We calculated the longitudinal speed of sound, transverse speed of sound, mean nearest-neighbour distance and shear modulus of 10 crystals of three elements with SevenNet-l3i5+D3(BJ), using SevenNet. The results are summarized in the table.

| crystal | structure | longitudinal speed of sound (km/s) | transverse speed of sound (km/s) | mean nearest-neighbour distance (Å) | shear modulus (GPa) |
|---|---|---|---|---|---|
| GaAlN2 | P3m1 | 8.34 | 4.69 | 1.909 | 103.9 |
| Zr2N2O | I4/mmm | 6.66 | 2.66 | 2.054 | 29.4 |
| ZrHfO4 | Pmmn | 5.57 | 2.65 | 2.078 | 57.5 |
| ZrHfO4 | Cmmm | 6.78 | 3.54 | 2.094 | 89.9 |
| Mg4CdO5 | Immm | 7.64 | 4.35 | 2.102 | 88.9 |
| CaMg2N2 | P-3m1 | 8.47 | 5.02 | 2.207 | 75.5 |
| Lu3YO6 | Pm | 4.81 | 2.25 | 2.208 | 47.0 |
| MgZn3Se4 | Cm | 4.17 | 1.92 | 2.467 | 17.4 |
| Al4BiAs3 | P3m1 | 4.47 | 2.24 | 2.502 | 22.7 |
| Sb4Te3Se3 | C2/m | 2.96 | 1.60 | 2.885 | 16.3 |

Of all entries, GaAlN2 shows the smallest mean nearest-neighbour distance, 1.909 Å, while Sb4Te3Se3 shows the largest, 2.885 Å. On the whole, the shear modulus and the mean nearest-neighbour distance move in opposite directions: a higher shear modulus mostly goes with a smaller mean nearest-neighbour distance. One exception is Mg4CdO5. Its shear modulus of 88.9 GPa is higher than the 29.4 GPa of Zr2N2O, but its mean nearest-neighbour distance, 2.102 Å, is larger than that of Zr2N2O, 2.054 Å.